11 selenium-doped crystals. Columns: change in volume per atom, substitution energy and distance to the site's neighbours. Values calculated with SevenNet-0, run in SevenNet.

<table>
<tr><th>crystal</th><th>crystal structure</th><th>defect</th><th>change in volume (%)</th><th>substitution energy (eV)</th><th>mean distance to neighbours (Å)</th></tr>
<tr><td>Rb2Te</td><td>antifluorite</td><td>Se-doped, cell of 24 atoms</td><td>-2.150</td><td>0.0</td><td>3.594</td></tr>
<tr><td>InAs</td><td>zinc blende</td><td>Se-doped, cell of 32 atoms</td><td>0.667</td><td>-0.4</td><td>2.780</td></tr>
<tr><td>GaIn5N6</td><td>Pmm2</td><td>Se-doped, cell of 24 atoms</td><td>5.266</td><td>0.3</td><td>2.612</td></tr>
<tr><td>MgPt5P</td><td>P4/mmm</td><td>Se-doped, cell of 28 atoms</td><td>1.701</td><td>2.0</td><td>2.581</td></tr>
<tr><td>Zr2CN</td><td>R-3m</td><td>Se-doped, cell of 28 atoms</td><td>4.339</td><td>2.7</td><td>2.552</td></tr>
<tr><td>Hf5C2N3</td><td>R-3m</td><td>Se-doped, cell of 30 atoms</td><td>4.240</td><td>3.2</td><td>2.546</td></tr>
<tr><td>ZrHf2TiN4</td><td>I4/mmm</td><td>Se-doped, cell of 32 atoms</td><td>4.076</td><td>4.0</td><td>2.461</td></tr>
<tr><td>Hf3TiC2N2</td><td>P4mm</td><td>Se-doped, cell of 32 atoms</td><td>3.870</td><td>2.7</td><td>2.456</td></tr>
<tr><td>GeO2</td><td>P4_12_12</td><td>Se-doped, cell of 24 atoms</td><td>6.927</td><td>3.0</td><td>2.325</td></tr>
<tr><td>Si3N4</td><td>I-43d</td><td>Se-doped, cell of 28 atoms</td><td>6.345</td><td>5.2</td><td>2.223</td></tr>
<tr><td>YB4</td><td>P4/mbm</td><td>Se-doped, cell of 40 atoms</td><td>3.288</td><td>3.9</td><td>1.949</td></tr>
</table>

Of all entries, Se-doped Rb2Te has the largest distance to the site's neighbours and Se-doped YB4 the smallest (3.594 Å and 1.949 Å). In most rows a larger distance to the site's neighbours goes with a lower substitution energy. Counterexample: distance to the site's neighbours of Se-doped Hf5C2N3 is larger than that of Se-doped Hf3TiC2N2 (2.546 Å, 2.456 Å), yet the substitution energy of Se-doped Hf5C2N3 is higher (3.2 eV, 2.7 eV). The defects considered carry no charge, and their energies assume atoms exchanged with the pure elements.